## A table of shear modulus, elastic constant C13 and elastic constant C11 for crystals of space group P4/mmm

Each row of the table is one of 17 crystals of space group P4/mmm. The shear modulus, elastic constant C13 and elastic constant C11 are given for each. The calculations used PET-OMat-S and were run in UPET.

<table>
<tr><th>crystal</th><th>shear modulus (GPa)</th><th>C13 (GPa)</th><th>C11 (GPa)</th></tr>
<tr><td>K2InAuI6</td><td>6.4</td><td>13</td><td>37.82</td></tr>
<tr><td>ZrCdSeO2</td><td>43.9</td><td>20</td><td>317.24</td></tr>
<tr><td>Mn6Cd2CN</td><td>32.7</td><td>77</td><td>119.69</td></tr>
<tr><td>FeSi2</td><td>112.3</td><td>83</td><td>318.43</td></tr>
<tr><td>TiNiSi2</td><td>51.5</td><td>108</td><td>188.10</td></tr>
<tr><td>Al7Cu2Ru5</td><td>91.1</td><td>115</td><td>261.01</td></tr>
<tr><td>Al3Cu2Pt</td><td>27.5</td><td>118</td><td>134.49</td></tr>
<tr><td>ZrHfN2</td><td>131.7</td><td>119</td><td>413.17</td></tr>
<tr><td>Al3Co2Ir</td><td>109.3</td><td>129</td><td>296.98</td></tr>
<tr><td>HfZnPd6</td><td>54.3</td><td>136</td><td>203.01</td></tr>
<tr><td>NbIn2Ni9</td><td>76.8</td><td>136</td><td>243.20</td></tr>
<tr><td>AgMo3</td><td>54.8</td><td>140</td><td>187.57</td></tr>
<tr><td>NbMo3</td><td>91.0</td><td>146</td><td>346.96</td></tr>
<tr><td>AlFeNi2</td><td>74.4</td><td>147</td><td>247.41</td></tr>
<tr><td>Fe4Co5Ni</td><td>67.9</td><td>155</td><td>216.29</td></tr>
<tr><td>TiAlPt2</td><td>62.0</td><td>168</td><td>214.86</td></tr>
<tr><td>CoRu</td><td>135.4</td><td>181</td><td>410.69</td></tr>
</table>

A rough rule holds in this set. A higher shear modulus tends to come with a higher elastic constant C11. Treat it as a tendency only. The trend does not hold for every pair. Compare Fe4Co5Ni with ZrCdSeO2. The shear modulus of Fe4Co5Ni is 67.9 GPa, that of ZrCdSeO2 is 43.9 GPa. But the elastic constant C11 of Fe4Co5Ni is lower, at 216.29 GPa against 317.24 GPa. For CoRu the shear modulus is 135.4 GPa. No crystal in the table goes above that. For K2InAuI6 it is 6.4 GPa, and none goes below. The mean shear modulus is 104.2 GPa for the 3 crystals that contain cobalt. It is 65.0 GPa for the others in the table.

Keep in mind that not every crystal here has been made. Some exist only on paper, and the calculations cannot tell which.